## Data for crystals that contain zinc: calculated minimum optical phonon frequency, bulk modulus and shear modulus

The following data cover 10 crystals that contain zinc. For each, the table gives the minimum optical phonon frequency, bulk modulus and shear modulus, calculated with PET-OMat-S in UPET 0.3.1.

| crystal | structure | min. optical phonon at Γ (cm⁻¹) | bulk modulus (GPa) | shear modulus (GPa) |
|---|---|---|---|---|
| ZnCdCu2O4 | Cm | 55 | 108.16 | 21 |
| Zn6TeS5 | P3m1 | 33 | 58.97 | 29 |
| MgZn2Ni | P4/mmm | 131 | 83.23 | 32 |
| Zn2Hg2TeSeS2 | Pm | 24 | 48.77 | 19 |
| ZnAg3 | Cmmm | 31 | 86.38 | 22 |
| Zn4AuPd2Pt | Pmmm | 71 | 141.29 | 47 |
| ZnSiAs2 | I-42d | 80 | 66.81 | 44 |
| Mg2Zn2TeSe3 | Fmm2 | 64 | 46.38 | 20 |
| Zn2Cu5 | C2/m | 87 | 124.14 | 39 |
| Zn2CdNiO4 | Amm2 | 42 | 103.09 | 20 |

As a rule, crystals with a higher minimum optical phonon frequency also have a higher shear modulus, though the tendency is not strict. Compare MgZn2Ni with Zn4AuPd2Pt: the minimum optical phonon frequency of MgZn2Ni is higher (131 cm⁻¹ against 71 cm⁻¹), while its shear modulus is lower (32 GPa against 47 GPa). This runs against the tendency. Among these crystals the minimum optical phonon frequency is highest for MgZn2Ni and lowest for Zn2Hg2TeSeS2, with values of 131 cm⁻¹ and 24 cm⁻¹.